For 11 crystals that contain lead, the band gaps were calculated with HSE06 using VASP, and the results are collected in the table below. Structural relaxation had been carried out beforehand with PBE, and the resulting structures were used without further change. The mean atomic mass requires no calculation. It is obtained from the formula of each crystal. These results do not indicate whether all of the crystals can be made. Some of them remain purely theoretical.

| crystal | structure | band gap (eV) | mean atomic mass (u) |
|---|---|---|---|
| SrZrTiPbO6 | Pmm2 | 3.714 | 53.0 |
| TiRuPb2O6 | I4/m | 0.000 | 65.9 |
| HfPbO3 | cubic perovskite | 3.524 | 86.7 |
| Si2PbC3 | P3m1 | 1.282 | 49.9 |
| CsPbI3 | cubic perovskite | 1.994 | 144.2 |
| BaAl4PbTe8 | P422 | 2.177 | 105.2 |
| MgPbO2 | P4/nmm | 2.839 | 65.9 |
| TaTlPb2O6 | Fm-3m | 3.291 | 89.6 |
| CsPbCl3 | cubic perovskite | 2.913 | 89.3 |
| TiSnPb2O6 | Pmm2 | 3.095 | 67.7 |
| HfPbO3 | P4mm | 3.277 | 86.7 |

Of the crystals in the table, SrZrTiPbO6 has the largest band gap (3.714 eV) and TiRuPb2O6 the smallest (0.000 eV). Within this table, the band gap and the mean atomic mass show no clear relation to each other.